The minimum direct gap and density of crystals of space group C2/c

For 12 crystals of space group C2/c, we calculated the minimum direct gap and density with r2SCAN, using VASP. The results are collected in the table below. We include the mean atomic mass for reference. It is obtained from the formula, not computed. The calculations do not establish that every crystal in this set can be made. Some exist only on paper.

```
crystal,mean atomic mass (u),minimum direct gap (eV),density (g/cm³)
Al2SiO5,20,6.9,3.99
MgSiO3,20,5.6,3.11
NaMgBO3,18,4.7,2.99
SrC2S2N2,29,4.3,2.52
Al4CdO7,28,3.8,3.77
NaMgAlO3,20,3.4,3.01
YWN3,63,2.9,6.88
Li7TaAs4,44,2.1,3.95
Cd2P3I,74,1.9,5.08
Ag2PbO2,91,1.9,8.55
Li7NbAs4,37,1.8,3.29
Li7VAs4,33,1.3,3.11
```

Broadly, where the density is higher, the mean atomic mass is higher too. Al2SiO5 and Li7VAs4 run against this pattern. Al2SiO5 has the higher density (3.99 g/cm³ vs. 3.11 g/cm³), and still its mean atomic mass, 20 u, is lower than the 33 u found for Li7VAs4.

What makes Li7VAs4 less dense than Al2SiO5, even with its heavier atoms, is the space each atom takes up: 17.8 Å³, against 8.4 Å³. The density is highest for Ag2PbO2 (8.55 g/cm³) and lowest for SrC2S2N2 (2.52 g/cm³). Going down the group in the series Li7VAs4 3.11 g/cm³, Li7NbAs4 3.29 g/cm³, Li7TaAs4 3.95 g/cm³, the density rises at every step.